Crystals that contain zirconium: densities of states near the Fermi level

For 20 crystals that contain zirconium, I give the densities of states near the Fermi level below. These are calculated values, obtained with LDA as implemented in FLEUR. Before these calculations, all structures were relaxed with PBE+D3(BJ). Mean atomic masses come from the chemical formulas and are not part of the computed results.

```
crystal,structure,mean atomic mass (u),DOS within 0.2 eV of the Fermi level (states/eV per atom)
ZrSnS4,C2/m,56,0.13
ZrVSe2S2,P3m1,61,0.40
ZrVSe2S2,P-3m1,61,0.45
YZrCl2,R3m,63,0.94
ZrTaS4,P2/m,67,0.35
ZrMoTeS3,P3m1,68,0.62
ZrSnSe2S2,Pm,72,0.20
ZrSnSe2S2,P2/m,72,0.22
ZrMoPBr,Pmm2,75,0.50
ZrTiBr2,P3m1,75,0.61
ZrTiAs2Br2,P2/m,75,0.42
ZrSe2,P6_3/mmc,83,0.25
ZrNbSe4,P-3m1,83,0.48
ZrReTeS3,P3m1,84,0.89
ZrTaSe4,P-3m1,98,0.44
ZrTeSe,P3m1,99,0.27
ZrReTe2S2,P-6m2,99,0.87
ZrWTeSe3,P3m1,107,0.52
ZrTe2,CdI2 type,115,0.34
ZrSnTe4,P3m1,120,0.44
```

The density of states near the Fermi level is highest for YZrCl2 and lowest for ZrSnS4, at 0.94 states/eV per atom and 0.13 states/eV per atom respectively. I find no clear link between the mean atomic mass and the density of states near the Fermi level for these crystals. The crystals that contain tin, 4 in number, average 0.25 states/eV per atom in density of states near the Fermi level, while the rest average 0.52 states/eV per atom.